Calculations with PBE+D3(BJ) in VASP supply the lattice parameter a and density of 14 crystals of space group Pa-3, and these values make up the table below. The mean atomic mass in the table is not a result of the calculations. It follows directly from the chemical formula.

\begin{tabular}{lrrr}
\hline
crystal & a (Å) & mean atomic mass (u) & density (g/cm³) \\
\hline
BaSb2 & 8.1061 & 127.0 & 4.749 \\
InAs & 7.4558 & 94.9 & 6.082 \\
ZrTe2 & 7.0673 & 115.5 & 6.519 \\
BiSe2 & 7.0014 & 122.3 & 7.101 \\
GaAs & 6.9530 & 72.3 & 5.716 \\
ZrSe2 & 6.5819 & 83.1 & 5.804 \\
HfSe2 & 6.5356 & 112.1 & 8.005 \\
ZrS2 & 6.2826 & 51.8 & 4.161 \\
ZnSe2 & 6.2662 & 74.4 & 6.029 \\
HfS2 & 6.2311 & 80.9 & 6.661 \\
TiS2 & 5.9348 & 37.3 & 3.558 \\
PtS2 & 5.8318 & 86.4 & 8.681 \\
IrS2 & 5.6919 & 85.4 & 9.233 \\
SiS2 & 5.6802 & 30.7 & 3.342 \\
\hline
\end{tabular}

A general tendency may be observed here: the larger the lattice parameter a, the higher, as a rule, the mean atomic mass. Consider, as a counterexample, GaAs and PtS2. The lattice parameter a is 6.9530 Å for GaAs and 5.8318 Å for PtS2, whereas the mean atomic mass is 72.3 u and 86.4 u, so the mean atomic mass of GaAs is lower despite its larger lattice parameter a. The 6 crystals that contain sulfur have a mean lattice parameter a of 5.9421 Å, the others one of 6.9959 Å. Although the lattice parameter a of BiSe2, 7.0014 Å, is close to that of GaAs, 6.9530 Å, their mean atomic masses differ clearly: 122.3 u against 72.3 u.